## The lattice parameter a, minimum optical phonon frequency and maximum zone-centre phonon frequency without LO shift of crystals of the Cu3Au type

This table gives the lattice parameter a, minimum optical phonon frequency and maximum zone-centre phonon frequency without LO shift of 9 crystals of the Cu3Au type. The figures were calculated, using PET-OMat-S within UPET.

```
crystal  a (Å)  min. optical phonon at Γ (cm⁻¹)  max. phonon at Γ, no LO shift (cm⁻¹)
Zn3Mo    3.867                           155.99                                 233.3
Ti3In    4.167                           152.71                                 236.4
TiZn3    3.919                           140.80                                 250.6
Fe3Sn    3.801                           134.33                                 253.1
InNi3    3.732                           130.01                                 245.6
AlPd3    3.903                           113.25                                 225.0
Zr3Ag    4.411                           104.65                                 185.0
AlAg3    4.093                            86.98                                 185.3
Sr3Ca    5.905                            77.27                                 119.2
```

For the lattice parameter a, the extremes are Sr3Ca (5.905 Å) and InNi3 (3.732 Å), the former being the largest and the latter the smallest. The lattice parameter a and the maximum zone-centre phonon frequency without LO shift tend to move in opposite directions: a larger lattice parameter a mostly goes with a lower maximum zone-centre phonon frequency without LO shift. Compare Ti3In with AlPd3. The lattice parameter a is 4.167 Å for Ti3In and 3.903 Å for AlPd3, so Ti3In has the larger lattice parameter a, but its maximum zone-centre phonon frequency without LO shift is higher: 236.4 cm⁻¹ against 225.0 cm⁻¹.